The table below lists the maximum atomic spin moment and gap between filled and empty levels of 13 iron-doped crystals, as calculated with HSE06 in VASP 6.6.1. Relaxation of the crystal structures had been carried out beforehand with r2SCAN.

<table>
<tr><th>crystal</th><th>crystal structure</th><th>defect</th><th>max. spin moment of an atom (μB)</th><th>gap between filled and empty levels (eV)</th></tr>
<tr><td>InN</td><td>wurtzite</td><td>Fe-doped, cell of 36 atoms</td><td>4.03</td><td>0.722</td></tr>
<tr><td>Al3InN4</td><td>P-43m</td><td>Fe-doped, cell of 32 atoms</td><td>4.00</td><td>3.495</td></tr>
<tr><td>InCuSe2</td><td>I-42d</td><td>Fe-doped, cell of 32 atoms</td><td>3.81</td><td>0.900</td></tr>
<tr><td>InP</td><td>zinc blende</td><td>Fe-doped, cell of 32 atoms</td><td>3.77</td><td>1.208</td></tr>
<tr><td>AlGa2As3</td><td>P3m1</td><td>Fe-doped, cell of 24 atoms</td><td>3.75</td><td>0.870</td></tr>
<tr><td>SiO2</td><td>P6_322</td><td>Fe-doped, cell of 36 atoms</td><td>3.61</td><td>1.161</td></tr>
<tr><td>CdS</td><td>zinc blende</td><td>Fe-doped, cell of 32 atoms</td><td>3.55</td><td>1.108</td></tr>
<tr><td>ZnTe</td><td>wurtzite</td><td>Fe-doped, cell of 36 atoms</td><td>3.53</td><td>1.378</td></tr>
<tr><td>Mg3BN3</td><td>P6_3/mmc</td><td>Fe-doped, cell of 42 atoms</td><td>3.51</td><td>1.038</td></tr>
<tr><td>NaBeAs</td><td>P6_3/mmc</td><td>Fe-doped, cell of 24 atoms</td><td>3.39</td><td>1.312</td></tr>
<tr><td>TiPN3</td><td>Amm2</td><td>Fe-doped, cell of 30 atoms</td><td>3.32</td><td>1.393</td></tr>
<tr><td>ScPtSb</td><td>half-Heusler</td><td>Fe-doped, cell of 24 atoms</td><td>2.37</td><td>0.228</td></tr>
<tr><td>PdS</td><td>P4_2/m</td><td>Fe-doped, cell of 32 atoms</td><td>2.11</td><td>0.666</td></tr>
</table>

The largest maximum atomic spin moment in the table was that of Fe-doped InN (4.03 μB), and the smallest was that of Fe-doped PdS (2.11 μB). No clear relation between the maximum atomic spin moment and the gap between filled and empty levels was apparent in this table. Averaged over the 4 crystals that contain indium, the maximum atomic spin moment was 3.90 μB, and over the remaining ones 3.24 μB. Although their maximum atomic spin moment was almost identical, 4.03 μB for Fe-doped InN and 4.00 μB for Fe-doped Al3InN4, the two differed clearly in gap between filled and empty levels, with 0.722 eV against 3.495 eV.